This table gives calculated minimum direct gap and electron affinity for 8 films that contain sulfur. All values come from PBEsol calculations that we run in PySCF 2.15.1. For the geometry, we rely on a prior relaxation with PBE.

```
crystal	crystal structure	film	minimum direct gap (eV)	electron affinity (eV)
La2Se2S(11-20)	P-6m2	4.6 Å	0.88	3.663
CdHgS2(11-20)	R3m	4.2 Å	1.69	4.093
Sn2Pb3Se3S2(11-20)	R-3m	4.3 Å	1.39	3.433
Hg3TeSeS(11-20)	P3m1	4.5 Å	1.30	4.001
CdS(110)	zinc blende	6.3 Å	1.73	4.227
Zn2SeS(10-10)	P6_3mc	3.4 Å	2.23	3.577
SnS(010)	Pnma	4.0 Å	1.36	3.972
Cd2SeS(11-20)	P3m1	6.4 Å	1.86	4.053
```

The largest electron affinity we find is that of CdS(110), 4.227 eV, and the smallest electron affinity is that of Sn2Pb3Se3S2(11-20), 3.433 eV. For this set of crystals, knowing the electron affinity tells us little about the minimum direct gap. For the electron affinity, we find a mean of 4.124 eV among the 3 crystals that contain cadmium and a mean of 3.729 eV among the others.